Consider the following 6 crystals of space group C2/m that contain silicon. Their band gaps were calculated using GPAW 26.7.0 at the PBEsol level, and the results are given in the table. Before these calculations were made, each structure was relaxed using PBE. We should add that the mean atomic mass comes from the formula of each crystal rather than from the calculations.

```
crystal,band gap (eV),mean atomic mass (u)
Ti4Si3Ge,0.000,43.5
ZrSi3O8,2.931,25.3
NbReSi4,0.000,65.2
TiSi3O8,1.709,21.7
LaZrFe4Si4,0.000,56.6
HfSi3O8,3.321,32.6
```

The mean atomic mass and the band gap broadly move in opposite directions: the crystals with a higher mean atomic mass are, for the most part, those with a smaller band gap. Compare HfSi3O8 with TiSi3O8. The mean atomic mass of HfSi3O8 is higher (32.6 u against 21.7 u), while its band gap is larger (3.321 eV against 1.709 eV). Averaged over the 3 crystals that contain oxygen, the band gap comes to 2.654 eV, compared with 0.000 eV for the rest.